**The maximum gap near the Fermi level and distance to the site's neighbours of bromine-doped crystals that contain sulfur**

For 11 bromine-doped crystals that contain sulfur, the maximum gap near the Fermi level and distance to the site's neighbours were calculated with r2SCAN+rVV10, using the unnamed code. The table collects the results.

| crystal | crystal structure | defect | max. gap near the Fermi level (eV) | mean distance to neighbours (Å) |
|---|---|---|---|---|
| SnS | Pnma | Br-doped, +2.4% biaxial strain in the (100) plane, cell of 32 atoms | 1.40 | 3.04 |
| Sn2SeS | Pmn2_1 | Br-doped, cell of 32 atoms | 0.65 | 3.01 |
| Pt2Sn3S10 | C2/m | Br-doped, cell of 45 atoms | 1.43 | 2.84 |
| W2SeS3 | P-3m1 | Br-doped, cell of 36 atoms | 0.34 | 2.65 |
| WMoS4 | P-3m1 | Br-doped, cell of 48 atoms | 0.69 | 2.65 |
| WMoSe2S2 | P3m1 | Br-doped, cell of 36 atoms | 0.46 | 2.64 |
| SiS2 | CdI2 type | Br-doped, cell of 54 atoms | 1.63 | 2.63 |
| Cu3AsS4 | Pmn2_1 | Br-doped, cell of 32 atoms | 1.10 | 2.60 |
| Mo3TeSeS4 | Cm | Br-doped, cell of 45 atoms | 0.88 | 2.60 |
| GeS2 | P4_2/nmc | Br-doped, cell of 24 atoms | 1.01 | 2.57 |
| Ag2HgSiSe2S2 | C2 | Br-doped, cell of 32 atoms | 0.53 | 2.31 |

Knowing the distance to the site's neighbours of a crystal here says little about its maximum gap near the Fermi level.